### Results for point defects in crystals that contain sulfur: maximum atomic spin moment and gap between filled and empty levels

For 9 point defects in crystals that contain sulfur, the maximum atomic spin moment and gap between filled and empty levels were calculated with SCAN in VASP. The results are given in the following table. Prior to these calculations, all structures were relaxed with r2SCAN.

| crystal | crystal structure | defect | max. spin moment of an atom (μB) | gap between filled and empty levels (eV) |
|---|---|---|---|---|
| Sn2SO3 | R-3m | Sn vacancy (6-fold site), cell of 23 atoms | 0.638 | 0.00 |
| KLaSiS4 | P2_1/m | 12.5% Cl | 0.191 | 0.83 |
| MgS | wurtzite | 4.17% As | 0.326 | 0.79 |
| HfS2 | I-42d | 25% Al | 0.299 | 0.99 |
| MgCdS2 | P3m1 | P-doped, cell of 36 atoms | 0.284 | 0.63 |
| HgS | P3_221 | As-doped, cell of 24 atoms | 0.318 | 0.59 |
| Al2CdS4 | I-4 | Ge-doped, cell of 35 atoms | 0.196 | 0.40 |
| SiS2 | I-42d | Mn-doped, cell of 24 atoms | 3.197 | 0.00 |
| CsLaS2 | R-3m | As-doped, cell of 28 atoms | 0.337 | 0.40 |

The data indicate that gap between filled and empty levels and maximum atomic spin moment tend to move in opposite directions. A larger gap between filled and empty levels is mostly accompanied by a smaller maximum atomic spin moment. This does not hold for MgS with 4.17% As and Ge-doped Al2CdS4. The gap between filled and empty levels is 0.79 eV for MgS with 4.17% As and 0.40 eV for Ge-doped Al2CdS4, whereas the maximum atomic spin moment is 0.326 μB for MgS with 4.17% As and 0.196 μB for Ge-doped Al2CdS4, so that the maximum atomic spin moment of MgS with 4.17% As is larger.